This table contains calculated values of densities of states near the Fermi level for 7 crystals that contain chromium. The calculations used WC and were carried out in FLEUR MaX-R8.1. Prior to these calculations, all structures were relaxed with LDA. The column for mean atomic mass is derived from the composition alone.

| crystal | structure | mean atomic mass (u) | DOS within 0.2 eV of the Fermi level (states/eV per atom) |
|---|---|---|---|
| NbCrMo2N4 | P-3m1 | 49 | 0.4 |
| CrWB2 | Amm2 | 64 | 0.5 |
| TaVCrC | P-3m1 | 74 | 0.7 |
| TaCrWC | P-3m1 | 107 | 0.8 |
| CrWMo2N4 | P-3m1 | 60 | 0.5 |
| TiTaCrC | P-3m1 | 73 | 0.9 |
| CrWSi4 | Cmmm | 58 | 0.1 |

- On the whole, mean atomic mass follows density of states near the Fermi level. Entries with a higher density of states near the Fermi level mostly show a higher mean atomic mass.
- NbCrMo2N4 and CrWSi4 deviate from this tendency. NbCrMo2N4 has the higher density of states near the Fermi level of the two (0.4 states/eV per atom against 0.1 states/eV per atom), yet its mean atomic mass is lower than that of CrWSi4 (49 u against 58 u).
- Of all entries, TiTaCrC has the highest density of states near the Fermi level, 0.9 states/eV per atom, and CrWSi4 the lowest, 0.1 states/eV per atom.